## Formation energy and mean nearest-neighbour distance of crystals of four elements

Listed here are 8 crystals of four elements with their formation energy and mean nearest-neighbour distance. The values come from calculations with PBE, run in VASP 6.6.1. Only the formula is needed for the mean atomic mass, which is therefore not a result of the calculations.

```
crystal,structure,formation energy (eV/atom),mean atomic mass (u),mean nearest-neighbour distance (Å)
LiPdRhBi,F-43m,-0.29,106.3,2.79
ZnCd3Se2S2,P3m1,-0.64,78.1,2.54
InAgSO,P3m1,-0.51,67.7,2.34
Sc2Co2SiSn,Fmm2,-0.28,59.1,2.55
ZrHf2NbO8,P-4m2,-3.19,55.8,2.06
Sc2ZrPbO6,P4/mmm,-2.50,48.4,2.15
TiCd2SiO6,P4/mmm,-1.96,39.7,1.98
Na2Al3AgO6,C2/m,-2.28,27.6,2.07
```

LiPdRhBi shows the largest mean nearest-neighbour distance in the table (2.79 Å), while TiCd2SiO6 shows the smallest (1.98 Å). A higher mean atomic mass goes, on the whole, with a larger mean nearest-neighbour distance. ZnCd3Se2S2 runs against this tendency: its mean atomic mass of 78.1 u is higher than that of Sc2Co2SiSn (59.1 u), yet its mean nearest-neighbour distance, 2.54 Å, is smaller than the 2.55 Å of Sc2Co2SiSn.

Not all of these crystals need exist outside of calculations, since calculations of this kind do not show whether they can be made.